For 6 crystals that contain nitrogen, this entry gives Poisson's ratio, elastic constant C44, elastic constant C13 and elastic constant C33 as obtained from PBE+D3(BJ) calculations in SIESTA.

\begin{tabular}{lrrrrr}
\hline
crystal & structure & Poisson's ratio & C44 (GPa) & C13 (GPa) & C33 (GPa) \\
\hline
MgGeN2 & R3m & 0.292 & 43 & 51.16 & 291.25 \\
MgSnN2 & R3m & 0.303 & 41 & 54.52 & 215.59 \\
MgSiN2 & R3m & 0.290 & 46 & 55.90 & 347.65 \\
MgSiN2 & P3m1 & 0.270 & 60 & 66.46 & 327.96 \\
ZnGeN2 & R-3m & 0.281 & 56 & 81.45 & 405.69 \\
ZnSiN2 & R-3m & 0.257 & 88 & 101.82 & 534.46 \\
\hline
\end{tabular}

Sorted by elastic constant C44, the crystals fall in exactly the reverse order of their Poisson's ratios. The elastic constant C44 ranges from 41 GPa for MgSnN2 to 88 GPa for ZnSiN2.